**Crystals that contain nitrogen: minimum direct gaps**

For 6 crystals that contain nitrogen we ran G0W0@PBE calculations in ABINIT. The table shows the resulting minimum direct gaps. The crystal structures had been relaxed with PBE before these calculations. We list the mean atomic mass for reference. It is obtained from the formula alone.

```
crystal           mean atomic mass (u)  minimum direct gap (eV)
AlBN2 (P3m1)                      16.5                      6.3
InAlN2 (P3m1)                     42.5                      1.5
BC2N (Pmm2)                       12.2                      3.2
InAlN2 (P-4m2)                    42.5                      1.8
Li2HfN2 (P-3m1)                   44.1                      3.7
ScTaN2F2 (P-4m2)                  48.7                      4.1
```

The minimum direct gap ranges from 1.5 eV for InAlN2 (P3m1) up to 6.3 eV for AlBN2. In this table there is no clear relation between minimum direct gap and mean atomic mass.